**Crystals that contain tellurium and their effective electron masses**

We calculated the effective electron masses of 10 crystals that contain tellurium with GLLB-SC, using GPAW, and the results are listed below. All structures used here were first relaxed with r2SCAN. The mean atomic mass in the table is not a calculated result. It follows directly from the formula.

```
crystal              mean atomic mass (u)  electron mass (mₑ)
YAgTeS (Pmm2)                        89.1               0.456
Mg2TeSe (R-3m)                       63.8               0.288
Zn2TeSe (P3m1)                       84.3               0.114
Cd2TeSe (P-4m2)                     107.8               0.083
ZnBeTe2 (P3m1)                       82.4               0.361
Cd6TeSe4S (Cm)                       95.8               0.103
Mg3ZnCd4Te5Se3 (Pm)                  91.4               0.145
Zn3CdTeSe2S (Pmm2)                   78.3               0.120
MgZnCd2Hg2Te6 (C2)                  123.4               0.071
Sc2TeS2 (Immm)                       56.3               0.656
```

If you compare pairs of crystals, the one with the larger effective electron mass mostly has the lower mean atomic mass. Not every pair follows this. For YAgTeS the effective electron mass is 0.456 mₑ and the mean atomic mass is 89.1 u. For Zn3CdTeSe2S they are 0.120 mₑ and 78.3 u. So the larger effective electron mass here comes with the higher mean atomic mass. Taking only the 5 crystals that contain cadmium, the mean effective electron mass comes to 0.104 mₑ. The rest of the table gives 0.375 mₑ. The largest effective electron mass in the table belongs to Sc2TeS2 (0.656 mₑ). The smallest effective electron mass belongs to MgZnCd2Hg2Te6 (0.071 mₑ).

Whether all of these crystals can be made is not something these calculations answer. Some of them exist only on paper so far.